Volume per atom and minimum direct gap of crystals of three elements

These are calculated values, not measured ones: volume per atom and minimum direct gap for 10 crystals of three elements, computed with AM05 using SIESTA 5.4.2. The mean atomic mass is given by the composition, so it does not come out of the calculations.

```
crystal	structure	volume per atom (Å³)	mean atomic mass (u)	minimum direct gap (eV)
Al4InN5	R-3m	9.218	29.28	3.2
TiSnO3	cubic perovskite	11.983	42.91	1.1
MgHfO3	cubic perovskite	13.271	50.16	1.2
TaNbO5	Immm	13.783	50.55	1.9
Rb2GeS3	C2/m	31.777	56.62	2.2
TiCoSb	half-Heusler	16.392	76.19	1.8
MgPb2S3	Immm	23.680	89.15	1.4
CsCu2I3	Cmcm	35.228	106.78	2.1
InPbI3	Cmcm	40.021	140.54	1.8
Pb2TeSe	R3m	41.826	155.24	1.3
```

The volume per atom ranges from 9.218 Å³ for Al4InN5 up to 41.826 Å³ for Pb2TeSe. There is a tendency for the volume per atom to be larger where the mean atomic mass is higher. Compare TiCoSb with Rb2GeS3: at 76.19 u against 56.62 u, the mean atomic mass of TiCoSb is higher, while its volume per atom of 16.392 Å³ is smaller than the 31.777 Å³ of Rb2GeS3. The mean volume per atom is 35.176 Å³ among the 3 crystals that contain lead and 18.807 Å³ among the others.